Calculated effective electron mass, band gap and effective hole mass of crystals that contain tellurium

For this report, the effective electron mass, band gap and effective hole mass of 8 crystals that contain tellurium were calculated with LDA using SIESTA, and the results are collected in the following table. For the structures, I used geometries that had been relaxed earlier with r2SCAN+rVV10. The mean atomic mass is included for comparison, and it is obtained from the chemical formula rather than from the calculations. In general, LDA underestimates band gaps relative to measured values.

| crystal | structure | mean atomic mass (u) | electron mass (mₑ) | band gap (eV) | hole mass (mₑ) |
|---|---|---|---|---|---|
| W4Te7Se | Pm | 142 | 0.6 | 0.78 | 1.3 |
| WMoTe4 | P-6m2 | 132 | 0.5 | 0.78 | 1.3 |
| W3Te4Se2 | P3m1 | 136 | 0.5 | 0.34 | 0.7 |
| Sn8TeS7 | Cm | 81 | 0.3 | 0.65 | 1.4 |
| Sn8TeSe7 | Cm | 102 | 0.2 | 0.58 | 0.4 |
| SnBiSbTe4 | R-3m | 137 | 0.1 | 0.38 | 0.1 |
| GeBi3SbTe7 | P3m1 | 143 | 0.1 | 0.48 | 0.1 |
| GeBiSbTe4 | C2/m | 131 | 0.1 | 0.43 | 0.1 |

Taking only the 3 crystals that contain antimony, the mean effective hole mass is 0.1 mₑ, while for the remaining crystals it is 1.0 mₑ. There is a tendency in the table for a larger effective electron mass to go together with a larger effective hole mass, even if not every crystal fits it. An example that breaks the trend is W4Te7Se, whose effective electron mass of 0.6 mₑ is larger than the 0.3 mₑ of Sn8TeS7, but whose effective hole mass of 1.3 mₑ is smaller than the 1.4 mₑ of Sn8TeS7.